Gap between filled and empty levels and maximum atomic spin moment for a set of point defects in crystals that contain vanadium

This section collects gap between filled and empty levels and maximum atomic spin moment for 6 point defects in crystals that contain vanadium. The values are results of PBE+U calculations carried out with SIESTA. The crystal structures used here had been relaxed beforehand with PBE.

| crystal | crystal structure | defect | gap between filled and empty levels (eV) | max. spin moment of an atom (μB) |
|---|---|---|---|---|
| VCr2AlO6 | R3 | Sn-doped, cell of 40 atoms | 0.4 | 3.062 |
| Ti3VO8 | Pm | N-doped, cell of 24 atoms | 2.0 | 0.995 |
| V2Zn3O8 | Cmce | Ga-doped, cell of 26 atoms | 0.0 | 0.445 |
| V2ZnO6 | C2 | Hf-doped, cell of 36 atoms | 0.1 | 0.395 |
| BiVO4 | I4_1/amd | Bi vacancy, cell of 35 atoms | 0.0 | 0.374 |
| NbVO5 | Cm | Hf-doped, cell of 28 atoms | 0.0 | 0.250 |

There is a general tendency for the gap between filled and empty levels to be larger in crystals whose maximum atomic spin moment is larger. Against this trend, Sn-doped VCr2AlO6 has a larger maximum atomic spin moment than N-doped Ti3VO8 (3.062 μB versus 0.995 μB), and still the gap between filled and empty levels of Sn-doped VCr2AlO6 is smaller: 0.4 eV against 2.0 eV.